For 14 films that contain oxygen, the table gives the minimum direct gap and electron affinity calculated with HSE06@PBE in GPAW. All calculations start from structures relaxed with r2SCAN.

| crystal | crystal structure | film | minimum direct gap (eV) | electron affinity (eV) |
|---|---|---|---|---|
| Si2N2O(010) | Cmc2_1 | 5.5 Å | 4.2 | 3.15 |
| YAuO2(10-10) | P6_3/mmc | 12.2 Å | 3.4 | 2.56 |
| SiO2(100) | rutile | 6.3 Å | 6.7 | 3.38 |
| Li2GeO3(100) | Cmc2_1 | 9.7 Å | 5.7 | 1.84 |
| BSbO4(110) | I4_1/amd | 6.7 Å | 3.3 | 6.15 |
| TaInO4(001) | P2/c | 7.8 Å | 4.3 | 3.51 |
| GaInO3(11-20) | R3c | 5.3 Å | 2.8 | 5.21 |
| Sb2O3(001) | Pccn | 5.4 Å | 1.4 | 5.10 |
| ZrHfO4(010) | Pmmn | 3.6 Å | 5.6 | 1.76 |
| CdGeO3(11-20) | R-3c | 5.3 Å | 2.7 | 4.69 |
| GeSnO4(100) | I-4m2 | 5.9 Å | 3.2 | 4.76 |
| ZrO2(110) | I4_1/amd | 5.7 Å | 5.8 | 2.12 |
| Ta2O5(001) | C2/c | 8.0 Å | 4.9 | 4.64 |
| CO2(100) | P4_12_12 | 8.1 Å | 6.9 | 2.73 |

In most cases, the crystals whose electron affinity is larger have a smaller minimum direct gap. Against the tendency, CO2(100) has a larger electron affinity than ZrHfO4(010) (2.73 eV against 1.76 eV) and still a minimum direct gap that is larger, 6.9 eV against 5.6 eV. Minimum direct gap ranges from 1.4 eV for Sb2O3(001) to 6.9 eV for CO2(100).